This table contains calculated volume per atom and formation energy for 20 crystals of space group Cmmm. Method: PBE. Code: VASP 6.6.1. The mean atomic mass is not a calculated result. It follows from the chemical formula.

| crystal | mean atomic mass (u) | volume per atom (Å³) | formation energy (eV/atom) |
|---|---|---|---|
| MnNiH4 | 19.61 | 6.89 | 0.08 |
| NbV3C4 | 36.72 | 9.60 | -0.49 |
| Al7Pt | 47.99 | 15.90 | -0.23 |
| BaLaAl8 | 49.21 | 22.52 | -0.29 |
| NdMg4Ni | 50.03 | 22.29 | -0.15 |
| SrNi4PbO6 | 52.13 | 13.80 | -1.11 |
| MoTe2S9 | 53.31 | 28.62 | 0.30 |
| Fe3Co | 56.62 | 11.50 | -0.01 |
| NdCr4C | 60.71 | 13.67 | 0.25 |
| VZn12Fe | 63.67 | 15.58 | 0.07 |
| BaSr2Ta3O9 | 66.63 | 13.61 | -2.88 |
| La2LuTaO7 | 67.79 | 14.72 | -3.31 |
| Tb4Ni13B4 | 68.67 | 13.45 | -0.38 |
| Ho4Co13B4 | 69.96 | 13.30 | -0.15 |
| Tm3Mn2Ni11C2 | 71.46 | 12.75 | -0.28 |
| LuMnGe2 | 93.79 | 16.85 | -0.50 |
| In3Ni2Au | 109.80 | 19.39 | -0.19 |
| InCd | 113.61 | 25.34 | 0.03 |
| Tb2In16Ni4Pt3 | 119.00 | 21.44 | -0.34 |
| CdCo2Hg3 | 138.67 | 20.37 | 0.26 |

Sorting by formation energy does not bring the values of volume per atom into any recognizable order. Averaged over the 3 crystals that contain oxygen, the formation energy is -2.43 eV/atom. The average over the others is -0.12 eV/atom.